**Calculated formation energy and volume per atom of crystals that contain aluminium**

Calculations with LDA in VASP yield the formation energy and volume per atom of 15 crystals that contain aluminium, which the table collects. The mean atomic mass requires no calculation of the crystal. It follows from the formula alone. Measured volumes are generally a little larger than those from LDA, so densities from LDA are slightly too high.

```
crystal             formation energy (eV/atom)  mean atomic mass (u)  volume per atom (Å³)
Al2TeSe (R3m)                          -0.4691                 65.13                26.902
AlGaO3 (Cm)                            -2.8325                 28.94                 9.748
Al4Cd2Se5S3 (Cm)                       -0.8936                 58.84                20.804
CsYAl8 (C2/m)                          -0.0694                 43.77                21.351
Al3Sb2As5 (R3m)                        -0.1198                 69.91                25.498
YAl3N4 (Pm-3m)                         -1.2947                 28.23                10.102
Al3Ga3Au2Ir2 (Pm)                      -0.5155                106.85                16.098
TiTaNbAl9 (Cm)                         -0.4021                 47.05                15.296
Ce3Al (Cu3Au type)                     -0.0859                111.84                23.002
LuAlO3 (R-3)                           -3.6118                 49.99                10.609
Al6CuAg (P4/mmm)                       -0.0081                 41.66                15.239
AlIn3Sb4 (Cm)                          -0.0826                107.31                32.333
Al2GaIn3N6 (P31m)                      -0.7145                 46.02                12.770
Cs4VAlP4 (I222)                        -0.5619                 73.35                30.899
Sc4AlN5 (C2/m)                         -2.1151                 27.68                10.410
```

In most cases, where the mean atomic mass is higher, the volume per atom is larger too. Al3Ga3Au2Ir2 and Al2TeSe go against this tendency: Al3Ga3Au2Ir2 has the higher mean atomic mass of the two (106.85 u against 65.13 u), yet its volume per atom, 16.098 Å³, is smaller than that of Al2TeSe, 26.902 Å³. Al3Ga3Au2Ir2 and AlIn3Sb4 have nearly the same mean atomic mass, 106.85 u and 107.31 u, but clearly different volume per atom: 16.098 Å³ against 32.333 Å³. Taking the 3 crystals that contain nitrogen as a group, their mean volume per atom is 11.094 Å³, against 20.648 Å³ for all others.